**Computed net spin moment per atom, degree of spin polarisation near the Fermi level and density of states near the Fermi level for crystals of space group P4/mmm**

Calculated values, PBE in GPAW: net spin moment per atom, degree of spin polarisation near the Fermi level and density of states near the Fermi level for 9 crystals of space group P4/mmm, one row per crystal. Mean atomic masses follow from the formulas alone.

\begin{tabular}{lrrrr}
\hline
crystal & net moment per atom (μB) & mean atomic mass (u) & degree of spin polarisation (\%) & DOS within 0.2 eV of the Fermi level (states/eV per atom) \\
\hline
BeFeNi2 & 0.789 & 46 & 21.28 & 0.522 \\
Co5Si3Ge2 & 0.285 & 52 & 25.78 & 0.599 \\
Mn6ZnGe & 1.257 & 58 & 39.35 & 1.216 \\
FeGe2 & 0.054 & 67 & 39.53 & 0.501 \\
Mn2PdIr & 2.166 & 102 & 42.82 & 0.749 \\
Mn3Co2Ni & 2.135 & 57 & 58.60 & 0.798 \\
Fe2NiRh & 1.888 & 68 & 72.77 & 1.015 \\
La2ScFeO6 & 0.236 & 47 & 76.75 & 0.421 \\
Ba2TiVO6 & 0.098 & 47 & 84.75 & 0.241 \\
\hline
\end{tabular}

Of all rows, Mn2PdIr shows the largest net spin moment per atom, at 2.166 μB. The smallest net spin moment per atom belongs to FeGe2, at 0.054 μB. I see a tendency for the net spin moment per atom to be larger where the density of states near the Fermi level is higher. One exception is Mn6ZnGe: its density of states near the Fermi level is higher than that of Mn2PdIr (1.216 states/eV per atom against 0.749 states/eV per atom), yet its net spin moment per atom is smaller (1.257 μB against 2.166 μB). Averaged over the 3 crystals that contain manganese, the net spin moment per atom is 1.853 μB. For the rest it is 0.558 μB.